The table lists the density and lattice parameter c of 14 crystals of space group I-42d. All values were calculated with TM in VASP.

```
crystal	density (g/cm³)	c (Å)
GaAuTe2	7.36	12.1169
InAuS2	6.53	11.4095
GaAgTe2	5.99	11.9721
ZnGeSb2	5.69	12.0770
GaCuSe2	5.61	11.0456
ZnGeAs2	5.38	11.1413
InAgS2	4.91	11.1883
SrSiAs2	4.48	7.7455
ZnGeP2	4.23	10.6625
CaSiAs2	3.90	7.8223
MgSiAs2	3.63	10.5256
LiInS2	3.47	11.1670
GeS2	3.31	8.9927
SiS2	2.39	8.5624
```

The density ranges from 2.39 g/cm³ for SiS2 to 7.36 g/cm³ for GaAuTe2. Crystals with a higher density mostly have a larger lattice parameter c. One exception is SrSiAs2. It has a higher density than LiInS2 (4.48 g/cm³ against 3.47 g/cm³), but a smaller lattice parameter c (7.7455 Å against 11.1670 Å). Among the crystals, 3 contain gallium. On average, their density is 6.32 g/cm³. The remaining crystals average 4.36 g/cm³.